Computed effective hole mass and band gap for a set of crystals of space group R3m

The table lists the effective hole mass and band gap of 8 crystals of space group R3m, calculated with LDA in CP2K 2026.2.

| crystal | hole mass (mₑ) | band gap (eV) |
|---|---|---|
| Mo2TeSeS2 | 0.82 | 0.3 |
| Al7SbAs5P | 0.30 | 0.4 |
| MgMnS2 | 0.44 | 0.5 |
| Mg3Cd5Te6Se2 | 0.26 | 0.6 |
| Al7Sb3As4 | 0.27 | 0.7 |
| Al8P7N | 0.41 | 0.8 |
| Al3InAs4 | 0.20 | 1.0 |
| AlGa4P5 | 0.22 | 1.4 |

As a rule, though not always, a larger effective hole mass comes with a smaller band gap. The tendency does not hold for Al8P7N and Mg3Cd5Te6Se2. Although Al8P7N has a larger effective hole mass (0.41 mₑ, against 0.26 mₑ for Mg3Cd5Te6Se2), its band gap of 0.8 eV is larger than the 0.6 eV of Mg3Cd5Te6Se2.